# Crystals of space group Pmc2_1: mean nearest-neighbour distance, lattice parameter b and band gap

The table below lists the mean nearest-neighbour distance, lattice parameter b and band gap of 8 crystals of space group Pmc2_1, all calculated with r2SCAN+rVV10 in VASP 6.6.1.

| crystal | mean nearest-neighbour distance (Å) | b (Å) | band gap (eV) |
|---|---|---|---|
| Te | 2.9343 | 4.53 | 0.0 |
| Ge4Te3Se | 2.6970 | 4.25 | 0.5 |
| Sn2SeS | 2.6634 | 4.53 | 0.7 |
| GeSnTeSe | 2.6467 | 4.58 | 0.6 |
| Ge2TeSe | 2.5996 | 4.60 | 0.7 |
| Ge2SeS | 2.4556 | 4.49 | 1.2 |
| W2TeS3 | 2.4543 | 5.60 | 1.0 |
| SrPbO2 | 2.3865 | 5.35 | 1.7 |

There is a general tendency for the lattice parameter b to be smaller in crystals whose mean nearest-neighbour distance is larger. Exceptions exist. For GeSnTeSe, the mean nearest-neighbour distance is 2.6467 Å and the lattice parameter b 4.58 Å, for Ge2SeS they are 2.4556 Å and 4.49 Å, so the mean nearest-neighbour distance of GeSnTeSe is larger while its lattice parameter b is larger. Ge2SeS and W2TeS3 have nearly the same mean nearest-neighbour distance (2.4556 Å and 2.4543 Å), but their lattice parameter b differs clearly: 4.49 Å against 5.60 Å.